**The maximum atomic spin moment and band gap on the k-point mesh of crystals of space group Cmme**

The entries of the following table give the maximum atomic spin moment and band gap on the k-point mesh of 11 crystals of space group Cmme, as computed with r2SCAN in VASP 6.6.1. All structures entering these calculations had previously been relaxed with PBE+U. Gaps under 0.1 eV are given as zero.

```
crystal    max. spin moment of an atom (μB)  gap on the k-point mesh (eV)
LaMnSi2O7                              3.74                          1.92
CaFeB3O7                               4.15                          1.28
SrCoB3O7                               3.05                          0.74
ScMnGe2O7                              3.72                          2.10
K2VCoF8                                2.83                          0.00
VPbB3O7                                1.87                          0.79
CaNiB3O7                               0.95                          0.20
CaVB3O7                                1.86                          0.94
MgGa3CoO7                              3.02                          1.15
LuCoSi2O7                              1.87                          0.63
YCoGe2O7                               1.89                          0.70
```

Among all entries, the largest maximum atomic spin moment is found for CaFeB3O7 and the smallest maximum atomic spin moment for CaNiB3O7, with values of 4.15 μB and 0.95 μB respectively. Sorting the crystals by maximum atomic spin moment reveals a general tendency for the band gap on the k-point mesh to be larger where the maximum atomic spin moment is larger. The trend does not hold for every pair. For K2VCoF8 the maximum atomic spin moment is 2.83 μB, larger than the 1.86 μB of CaVB3O7, but the band gap on the k-point mesh of K2VCoF8 is 0.00 eV, which is smaller than the 0.94 eV found for CaVB3O7. A further exception is found in CaFeB3O7 and ScMnGe2O7. With 4.15 μB, CaFeB3O7 has a larger maximum atomic spin moment than ScMnGe2O7, which has 3.72 μB, but the band gap on the k-point mesh of CaFeB3O7, 1.28 eV, is smaller than the 2.10 eV of ScMnGe2O7.